I ran r2SCAN+rVV10 calculations in VASP for 10 crystals that contain tin. The table gives their band gap, density and volume per atom.

```
crystal       structure  band gap (eV)  density (g/cm³)  volume per atom (Å³)
MgSnO2             P4mm           1.75            4.214                  17.2
Sr2GeSnF8          P4mm           4.06            4.893                  14.7
NbMoSn2Se3S5         Cm           0.00            4.918                  23.2
SiSnC2            P-4m2           1.37            5.506                  12.9
Ge3SnTeSe3           Pm           0.74            5.610                  25.9
SiGe2SnO8          Immm           2.85            6.051                   9.6
PtSn3Se8          P-3m1           0.19            6.524                  25.1
GeSnN2             R-3m           0.00            7.097                  12.8
Nb6SnPb            Pm-3           0.00            9.780                  18.7
CuPdSnBi           P3m1           0.00           10.089                  20.5
```

The density of CuPdSnBi is the highest here, 10.089 g/cm³. The density of MgSnO2 is the lowest, 4.214 g/cm³. Density and band gap mostly move in opposite directions. Where the density is higher, the band gap is usually smaller. SiGe2SnO8 is one case that doesn't fit. Its density of 6.051 g/cm³ is higher than the 4.918 g/cm³ of NbMoSn2Se3S5. Its band gap of 2.85 eV is larger than the 0.00 eV of NbMoSn2Se3S5. Sr2GeSnF8 has a density of 4.893 g/cm³ and NbMoSn2Se3S5 one of 4.918 g/cm³, nearly the same. The band gap is 4.06 eV for Sr2GeSnF8 but 0.00 eV for NbMoSn2Se3S5.